### Density of states near the Fermi level, volume per atom and Fermi velocity of crystals that contain selenium

For 7 crystals that contain selenium we computed the density of states near the Fermi level, volume per atom and Fermi velocity with rev-vdW-DF2 in Quantum ESPRESSO, and the results are collected in the table. The mean atomic mass is included for reference and is simply worked out from the formula of each crystal.

<table>
<tr><th>crystal</th><th>structure</th><th>DOS within 0.2 eV of the Fermi level (states/eV per atom)</th><th>mean atomic mass (u)</th><th>volume per atom (Å³)</th><th>mean Fermi velocity (×10⁵ m/s)</th></tr>
<tr><td>TiSeS</td><td>P3m1</td><td>0.22</td><td>52.97</td><td>20.3</td><td>3.48</td></tr>
<tr><td>NiSe</td><td>NiAs type</td><td>0.64</td><td>68.83</td><td>15.2</td><td>4.08</td></tr>
<tr><td>ZnCdSeS</td><td>Amm2</td><td>0.22</td><td>72.21</td><td>20.8</td><td>3.98</td></tr>
<tr><td>CdGeSe</td><td>P3m1</td><td>0.30</td><td>88.00</td><td>23.4</td><td>6.48</td></tr>
<tr><td>TaSeS</td><td>R3m</td><td>0.79</td><td>97.33</td><td>20.7</td><td>2.62</td></tr>
<tr><td>SnTeSe</td><td>P3m1</td><td>0.55</td><td>108.43</td><td>27.9</td><td>7.25</td></tr>
<tr><td>PbSe</td><td>CsCl type</td><td>0.39</td><td>143.09</td><td>26.4</td><td>4.74</td></tr>
</table>

Crystals with a higher mean atomic mass tend to have a larger volume per atom as well, though this is not a strict rule. The tendency does not hold for NiSe and TiSeS. The mean atomic mass of NiSe is higher, 68.83 u compared with 52.97 u, but its volume per atom, 15.2 Å³, is smaller than that of TiSeS, 20.3 Å³. The volume per atom spans the range from 15.2 Å³ for NiSe to 27.9 Å³ for SnTeSe.